Calculated density and mean nearest-neighbour distance for crystals that contain indium

We use CP2K 2026.2 to calculate, with optB88-vdW, the density and mean nearest-neighbour distance of 15 crystals that contain indium. The table collects the results. The formula fixes the mean atomic mass, so no calculation enters it.

| crystal | mean atomic mass (u) | density (g/cm³) | mean nearest-neighbour distance (Å) |
|---|---|---|---|
| AlGaIn2N4 (Pm) | 47.8 | 5.9 | 1.994 |
| InCuO2 (R-3m) | 52.6 | 6.1 | 1.950 |
| InAgTcCl6 (R3) | 59.2 | 4.1 | 2.477 |
| In4P3Cl3 (P-1) | 65.9 | 4.2 | 2.583 |
| InS (R3m) | 73.4 | 4.5 | 2.562 |
| AlGaIn2As4 (Pm) | 78.3 | 4.9 | 2.542 |
| In2AsP (Ima2) | 83.9 | 4.9 | 2.619 |
| LiIn2BiS2 (I-4m2) | 84.9 | 5.0 | 2.579 |
| CaIn2 (P6_3/mmc) | 89.9 | 5.4 | 3.065 |
| InAs (zinc blende) | 94.9 | 5.3 | 2.691 |
| GaIn5SbAs5 (P3m1) | 95.0 | 5.3 | 2.660 |
| CaZrIn10Rh2 (Pmmm) | 106.1 | 7.6 | 2.897 |
| InAuBrCl (Amm2) | 106.8 | 6.9 | 2.536 |
| In2GeSnTe5 (R3m) | 117.7 | 6.0 | 2.977 |
| InHgPt (R3m) | 170.2 | 12.2 | 2.811 |

- Of all entries, CaIn2 shows the largest mean nearest-neighbour distance (3.065 Å), while InCuO2 shows the smallest mean nearest-neighbour distance (1.950 Å).
- The mean nearest-neighbour distance and the mean atomic mass mostly go up together in this table.
- The tendency fails for In2AsP against InAuBrCl: the mean nearest-neighbour distance of In2AsP is larger (2.619 Å versus 2.536 Å), and still its mean atomic mass is lower (83.9 u versus 106.8 u).
- We find a further counterexample in CaIn2 and InHgPt. The mean nearest-neighbour distance of CaIn2 is larger (3.065 Å compared with 2.811 Å), but the mean atomic mass of CaIn2 is lower than that of InHgPt, at 89.9 u against 170.2 u.